### Point defects in crystals that contain silver: outward shift of the neighbours and maximum shift of a host atom

I ran EAM calculations in LAMMPS on 11 point defects in crystals that contain silver, and the table below collects their outward shift of the neighbours and maximum shift of a host atom.

```
crystal  crystal structure                                                        defect  mean outward shift of neighbours (Å)  max. shift of a host atom (Å)
Ag3Au5              I4/mmm          Au vacancy (next to 6 Ag and 6 Au), cell of 31 atoms                                 -0.03                           0.07
AlAg                    Pm             Al-on-Ag antisite (site 3 of 4), cell of 32 atoms                                  0.00                           0.01
CoAg                  R-3m                           Co-on-Ag antisite, cell of 32 atoms                                 -0.05                           0.07
Ag                     fcc                                  Ag vacancy, cell of 26 atoms                                 -0.02                           0.02
Ag3Au           Cu3Au type                                  Ag vacancy, cell of 31 atoms                                 -0.04                           0.06
Ag3Pt           Cu3Au type                           Pt-on-Ag antisite, cell of 32 atoms                                 -0.03                           0.10
AgAu2                 Immm                                  Ag vacancy, cell of 26 atoms                                 -0.04                           0.09
AgAu               WC type                           Au-on-Ag antisite, cell of 36 atoms                                 -0.01                           0.02
AlCuAg                P3m1                           Ag-on-Al antisite, cell of 27 atoms                                  0.01                           0.01
Al6Ag                 C2/m  Ag-on-Al antisite (next to 2 Ag and 10 Al), cell of 28 atoms                                  0.00                           0.01
AgAu7                Fm-3m                  Au vacancy (next to 12 Au), cell of 31 atoms                                 -0.04                           0.04
```

Of all entries, the Ag-on-Al antisite in AlCuAg shows the largest outward shift of the neighbours, 0.01 Å. At the other end is the Co-on-Ag antisite in CoAg, with -0.05 Å. The outward shift of the neighbours and the maximum shift of a host atom tend to move in opposite directions in this table. Compare the Au vacancy in Ag3Au5 with the Au vacancy in AgAu7: the Au vacancy in Ag3Au5 has the larger outward shift of the neighbours (-0.03 Å versus -0.04 Å), but a maximum shift of a host atom (0.07 Å) that is larger than that of the Au vacancy in AgAu7 (0.04 Å). For the 3 entries that contain aluminium, the mean outward shift of the neighbours comes to 0.00 Å. For the others it is -0.03 Å.